# Table of density and volume per atom for crystals of space group Pm

For 9 crystals of space group Pm, the density and volume per atom were calculated with PET-OMat-S, using UPET 0.3.1, and are collected in the following table.

```
crystal      density (g/cm³)  volume per atom (Å³)
Co2Ni2SiGe             8.262                 11.25
CoNi5Ir2Si8            7.792                 12.81
Nb3VB4                 7.018                 11.03
CoNi6PtSi8             6.900                 12.50
HfVN2F2                6.621                 12.35
GaIn3As2N2             5.931                 20.72
ZnCd3Se3S              5.105                 27.31
SiGeSn3                4.978                 30.48
Si3Ge3SnC              4.446                 20.21
```

A tendency can be seen for the volume per atom to be smaller where the density is higher. An exception is seen with CoNi5Ir2Si8 and HfVN2F2: CoNi5Ir2Si8 has the higher density (7.792 g/cm³ against 6.621 g/cm³), yet its volume per atom (12.81 Å³) is larger than that of HfVN2F2 (12.35 Å³). The larger volume per atom of CoNi5Ir2Si8 would by itself give a lower density. It is outweighed, however, by a mean atomic mass of 60 u, against 49 u for HfVN2F2, and since density is mean atomic mass divided by volume per atom, CoNi5Ir2Si8 ends up the denser of the two. The tendency is also broken by ZnCd3Se3S and Si3Ge3SnC. Although a higher density is found for ZnCd3Se3S (5.105 g/cm³, compared with 4.446 g/cm³ for Si3Ge3SnC), its volume per atom, 27.31 Å³, is larger than the 20.21 Å³ of Si3Ge3SnC. That ZnCd3Se3S is denser than Si3Ge3SnC, despite its larger volume per atom, follows from its heavier atoms: 84 u on average, compared with 54 u. Density equals mean atomic mass divided by volume per atom, and the difference in mass is the larger effect here. The mean volume per atom is 12.19 Å³ among the 3 crystals that contain cobalt and 20.35 Å³ among the others. Some of the crystals here exist only on paper, and calculations of this kind cannot show whether all of them can be made.